## Crystals that contain lead: formation energy and density

This entry collects 12 crystals that contain lead. For each one I list the formation energy and density, calculated in MACE at the MACE-MPA-0 level.

```
crystal       structure  formation energy (eV/atom)  density (g/cm³)
LiPb2BiO6        P4/mmm                     -0.9646             7.91
Ta6GaPb            Pm-3                      0.0715            15.80
LiTbPb     half-Heusler                     -0.3190             8.39
Sc2SnPbO6            R3                     -2.5646             6.30
CdPb2Te3          P-3m1                     -0.3906             7.62
Pb4SeS3           Pm-3m                     -0.5454             7.43
Li4ZrPbO6            C2                     -2.1812             5.36
Pb2TeSe          P4/mmm                     -0.4683             7.81
Ti2SnPbS6        P4/mmm                     -0.7338             4.80
LiSnPb         P6_3/mmc                     -0.1008             6.84
BaPbO2             R-3m                     -1.5563             6.35
GaPbO2         P6_3/mmc                     -1.0708             6.62
```

Crystals with a higher formation energy mostly have a higher density as well, though not in every case. LiSnPb and LiPb2BiO6 do not fit the trend: formation energy -0.1008 eV/atom against -0.9646 eV/atom, yet density 6.84 g/cm³ against 7.91 g/cm³, so the density of LiSnPb is lower.